We calculated the minimum direct gaps of 7 crystals of space group I-4m2 with PBE, using VASP 6.6.1, and the results are given below. The geometries used here came from an earlier relaxation with LDA. The mean atomic mass needed no calculation beyond the formula.

```
crystal    minimum direct gap (eV)  mean atomic mass (u)
RbGaF4                        5.32                  38.5
HfTiO4                        2.60                  48.4
Ga3AsP2                       1.46                  57.7
MgCd4SeS4                     1.35                  68.1
Cd4SnSeS4                     0.99                  77.6
Cd4HgSeS4                     0.74                  85.7
Cd4PbSeS4                     1.22                  86.4
```

As a tendency, crystals with a larger minimum direct gap showed a lower mean atomic mass. Cd4PbSeS4 and Cd4SnSeS4 went against this. Cd4PbSeS4 had the larger minimum direct gap, 1.22 eV against 0.99 eV, but its mean atomic mass, 86.4 u, was higher than the 77.6 u of Cd4SnSeS4. Averaged over the 4 crystals that contain sulfur, the minimum direct gap was 1.07 eV, compared with 3.13 eV for the others. At the top of the range in minimum direct gap stood RbGaF4 with 5.32 eV, and at the bottom Cd4HgSeS4 with 0.74 eV.